The table below lists densities of states near the Fermi level for 6 crystals of space group Pmmm, calculated with LAK in VASP. The calculations used structures previously relaxed with LDA. Unlike the other columns, mean atomic mass follows from the formula alone.

| crystal | DOS within 0.2 eV of the Fermi level (states/eV per atom) | mean atomic mass (u) |
|---|---|---|
| TiVSi2 | 0.59 | 39 |
| Pd3PbS4 | 0.27 | 82 |
| Hf2TiAlC4 | 0.32 | 60 |
| ZrTiSi2 | 0.44 | 49 |
| Pd3PbTe4 | 0.30 | 130 |
| HfTiSi2 | 0.43 | 71 |

The table shows a tendency for mean atomic mass to be lower where density of states near the Fermi level is higher. The tendency does not hold for Pd3PbTe4 and Pd3PbS4. With density of states near the Fermi level values of 0.30 states/eV per atom and 0.27 states/eV per atom, the mean atomic mass of Pd3PbTe4 is higher: 130 u against 82 u. The 3 crystals that contain silicon have a mean density of states near the Fermi level of 0.49 states/eV per atom. The others average 0.30 states/eV per atom.